This entry records density and volume per atom of 10 crystals of three elements. The values were calculated with PBE, using VASP.

| crystal | structure | density (g/cm³) | volume per atom (Å³) |
|---|---|---|---|
| Hf3TiN4 | Pm-3m | 11.8 | 11.24 |
| TbSbO4 | F-43m | 7.7 | 12.46 |
| Ti3NiSi4 | Pmm2 | 4.6 | 14.31 |
| Ga2SnO2 | P3m1 | 6.2 | 15.52 |
| Al3BN2 | P-4m2 | 2.1 | 15.62 |
| LiReS4 | I4/mmm | 4.8 | 18.48 |
| Sc3Ga2As | P4/mmm | 5.0 | 19.20 |
| TaCuTe2 | P6_3mc | 9.6 | 21.62 |
| MgCd2Se3 | P3m1 | 4.7 | 28.86 |
| AlIn3Sb2 | P4/mmm | 5.1 | 33.24 |

In this set, volume per atom and density appeared unrelated. The density was obtained as mean atomic mass over volume per atom, with mass in u and volume in Å³, and multiplied by 1.6605 to give g/cm³. At the top of the range in density stood Hf3TiN4 with 11.8 g/cm³, and at the bottom Al3BN2 with 2.1 g/cm³.